### Outward shift of the neighbours, maximum shift of a host atom and maximum gap near the Fermi level of point defects in crystals that contain germanium

The following table gives calculated values of outward shift of the neighbours, maximum shift of a host atom and maximum gap near the Fermi level for 9 point defects in crystals that contain germanium. All calculations used LDA and were run in CP2K.

| crystal | crystal structure | defect | mean outward shift of neighbours (Å) | max. shift of a host atom (Å) | max. gap near the Fermi level (eV) |
|---|---|---|---|---|---|
| Si6Ge7Sn | R3 | Sn-on-Si antisite (site 1 of 2), cell of 28 atoms | 0.161 | 0.16 | 0.5 |
| ScGe2SbTe5 | P3m1 | Sb-on-Ge antisite (site 2 of 2), cell of 36 atoms | 0.088 | 0.15 | 0.3 |
| GeSn2Se5S | Cm | Se-on-Ge antisite, cell of 36 atoms | 0.081 | 0.11 | 0.2 |
| GeSnO2 | P4/nmm | Sn-on-Ge antisite, cell of 32 atoms | 0.075 | 0.08 | 0.4 |
| Si3Ge3N8 | R-3m | Ge-on-Si antisite, cell of 28 atoms | 0.055 | 0.06 | 2.6 |
| SiGe5 | P3m1 | Ge-on-Si antisite, cell of 24 atoms | 0.031 | 0.04 | 0.3 |
| SiGe | C2/m | Si-on-Ge antisite, −1% biaxial strain in the (11-20) plane, cell of 36 atoms | -0.031 | 0.03 | 0.4 |
| GeBi2Te4 | R3m | Ge-on-Bi antisite (site 2 of 2), cell of 28 atoms | -0.114 | 0.24 | 0.4 |
| Ge2SeS | – | S vacancy, sheet, cell of 31 atoms | -0.319 | 0.42 | 0.5 |

The maximum shift of a host atom ranges from 0.03 Å for the Si-on-Ge antisite in SiGe to 0.42 Å for the S vacancy in Ge2SeS. Knowing the maximum gap near the Fermi level of a crystal in this table says little about its maximum shift of a host atom. Averaged over the 4 crystals that contain silicon, the maximum shift of a host atom is 0.07 Å, compared with 0.20 Å for the remaining crystals.